The table below lists the lattice parameter a, maximum atomic spin moment and density of 13 crystals of space group P-3m1 that contain tellurium. I calculated all values with PBEsol in GPAW.

| crystal | a (Å) | max. spin moment of an atom (μB) | density (g/cm³) |
|---|---|---|---|
| CaMn2Te3 | 4.1368 | 4.1 | 5.80 |
| MnCdTe2 | 4.1236 | 4.0 | 7.02 |
| Mn3CrTe4 | 4.0953 | 3.4 | 7.27 |
| MnCrTe2 | 4.0770 | 3.5 | 7.22 |
| MnFeTe2 | 4.0667 | 3.3 | 8.16 |
| CrCoTe2 | 4.0514 | 3.0 | 7.97 |
| MnZnTe2 | 4.0243 | 3.8 | 6.90 |
| CrFeTe2 | 4.0008 | 2.8 | 8.16 |
| MnNiTe2 | 3.9686 | 3.2 | 8.09 |
| CrPtTe4 | 3.9556 | 2.7 | 8.57 |
| CrNiTe2 | 3.9345 | 2.6 | 8.08 |
| Mn2ZnTe3 | 3.9052 | 3.7 | 7.05 |
| LiTiTe2 | 3.8589 | 0.3 | 5.78 |

The largest maximum atomic spin moment in the table belongs to CaMn2Te3, at 4.1 μB, and the smallest to LiTiTe2, at 0.3 μB. Crystals with a larger maximum atomic spin moment mostly have a larger lattice parameter a as well. The tendency does not hold for Mn2ZnTe3 and CrCoTe2. The maximum atomic spin moment of Mn2ZnTe3 is 3.7 μB and that of CrCoTe2 is 3.0 μB, but the lattice parameter a of Mn2ZnTe3, 3.9052 Å, is smaller than the 4.0514 Å of CrCoTe2.